### Calculated density of states near the Fermi level and distance to the site's neighbours for point defects in crystals that contain phosphorus

The table lists density of states near the Fermi level and distance to the site's neighbours for 6 point defects in crystals that contain phosphorus, calculated with PBE+D3(BJ) in GPAW.

```
crystal   crystal structure                      defect  DOS within 0.4 eV of the Fermi level (states/eV per atom)  mean distance to neighbours (Å)
Hf2P3I3                  Pm                    16.7% Se                                                       0.23                           2.9230
VInP2I2               P-6m2  Te-doped, cell of 24 atoms                                                       0.56                           2.8972
MoPI                 P6_3mc                      25% Se                                                       0.36                           2.5483
VPBr                 P6_3mc  Se-doped, cell of 24 atoms                                                       0.63                           2.5090
VInP2Br2              P-6m2                      25% Si                                                       0.60                           2.4642
As4P                     Cm  Si-doped, cell of 30 atoms                                                       0.16                           2.4604
```

- Of all entries, Se-doped VPBr has the highest density of states near the Fermi level at 0.63 states/eV per atom, while Si-doped As4P has the lowest at 0.16 states/eV per atom.
- This table shows no consistent relation between the distance to the site's neighbours and the density of states near the Fermi level.
- For VInP2Br2 with 25% Si and Si-doped As4P the distance to the site's neighbours is close, 2.4642 Å against 2.4604 Å, while the density of states near the Fermi level clearly differs, 0.60 states/eV per atom against 0.16 states/eV per atom.